### Crystals of three elements: volume per atom, shear modulus, minimum optical phonon frequency and effective electron mass

This table holds calculated volume per atom, shear modulus, minimum optical phonon frequency and effective electron mass for 6 crystals of three elements. The method is PBEsol, and the program is the unnamed code.

```
crystal          volume per atom (Å³)  shear modulus (GPa)  min. optical phonon at Γ (cm⁻¹)  electron mass (mₑ)
Sc5AlN6 (P-6m2)                12.641                   73                              140                0.42
Ge2N2O (Cmc2_1)                13.860                   60                              136                0.32
SiCO4 (P2_1)                    9.861                   67                              128                0.59
Si5SnC6 (P3m1)                 11.210                  157                               90                0.41
Zr3GeO8 (Cmmm)                 11.878                  101                               60                0.69
Pb2ClF3 (R3m)                  20.572                   14                               38                0.81
```

Crystals with a larger volume per atom mostly have a lower shear modulus. Compare Zr3GeO8 and SiCO4. The volume per atom of Zr3GeO8 is larger, 11.878 Å³ against 9.861 Å³, but its shear modulus is higher: 101 GPa against 67 GPa. The volume per atom ranges from 9.861 Å³ for SiCO4 up to 20.572 Å³ for Pb2ClF3.